## Distance to the site's neighbours, density of states near the Fermi level and change in volume per atom computed for point defects in crystals that contain tantalum

For 8 point defects in crystals that contain tantalum, the distance to the site's neighbours, density of states near the Fermi level and change in volume per atom were calculated with r2SCAN in VASP and collected in the table below.

```
crystal	crystal structure	defect	mean distance to neighbours (Å)	DOS within 0.4 eV of the Fermi level (states/eV per atom)	change in volume (%)
Ta2NbN3	P-6	Bi-doped, cell of 36 atoms	2.277	0.141	1.8
TaNbS8	P422	6.25% Se	2.305	0.219	1.1
HfTa2Nb3N6	Amm2	Zr-doped, cell of 24 atoms	2.272	0.286	1.0
TaNb5N6	R32	20% Bi	2.463	0.304	7.2
Zr3Ta3Al2C4	P-3m1	25% N	2.272	0.318	-1.3
TaNbN	P31m	16.7% Sb	2.569	0.364	2.9
TaW	Cmmm	Hf-doped, cell of 32 atoms	2.829	0.750	0.5
Ta	bcc	12.5% Mo	2.847	1.149	-1.8
```

Averaged over the 5 crystals that contain niobium, the distance to the site's neighbours was 2.377 Å, and over the rest 2.649 Å. The table showed a tendency for crystals of higher density of states near the Fermi level to have a larger distance to the site's neighbours. Not every crystal followed this tendency. Zr3Ta3Al2C4 with 25% N, with a density of states near the Fermi level of 0.318 states/eV per atom, had a higher density of states near the Fermi level than TaNbS8 with 6.25% Se (0.219 states/eV per atom), yet its distance to the site's neighbours of 2.272 Å was smaller than the 2.305 Å of TaNbS8 with 6.25% Se.